Crystals that contain carbon: minimum optical phonon frequency, maximum zone-centre phonon frequency without LO shift and formation energy

For 12 crystals that contain carbon I give here the minimum optical phonon frequency, maximum zone-centre phonon frequency without LO shift and formation energy. The values come from my own calculations with SevenNet-l3i5, run in SevenNet 0.13.0.

| crystal | min. optical phonon at Γ (cm⁻¹) | max. phonon at Γ, no LO shift (cm⁻¹) | formation energy (eV/atom) |
|---|---|---|---|
| HfTa3C2N2 (P3m1) | 51.13 | 484.00 | -0.641 |
| Hf8Al4CN3 (P-3m1) | 29.41 | 532.27 | -1.020 |
| Mo2AlC (P-6m2) | 122.23 | 537.37 | -0.126 |
| TiWC (R3m) | 183.12 | 551.50 | -0.454 |
| Zr2Mo2C3N (R-3m) | -360.32 | 665.92 | -0.425 |
| Ti2NbCN2 (I4mm) | 151.81 | 692.16 | -1.259 |
| RuW3CN3 (P3m1) | -34.89 | 723.69 | -0.017 |
| Ta3VCN3 (P3m1) | 71.84 | 772.51 | -0.868 |
| Hf3V3Al6C10 (P-3m1) | 39.74 | 854.38 | -0.444 |
| Ta2Al3C4 (P6_3/mmc) | -142.55 | 858.22 | -0.314 |
| Si8Ge3C5 (Pm) | 78.28 | 888.96 | 0.255 |
| HfSiSnC (P3m1) | 62.11 | 927.11 | 0.460 |

The minimum optical phonon frequency does not follow the formation energy in any clear way here. The minimum optical phonon frequency ranges from -360.32 cm⁻¹ for Zr2Mo2C3N to 183.12 cm⁻¹ for TiWC.

A negative entry in the phonon table is not a true negative frequency but an imaginary one, and it tells me that the structure cannot be stable in this form.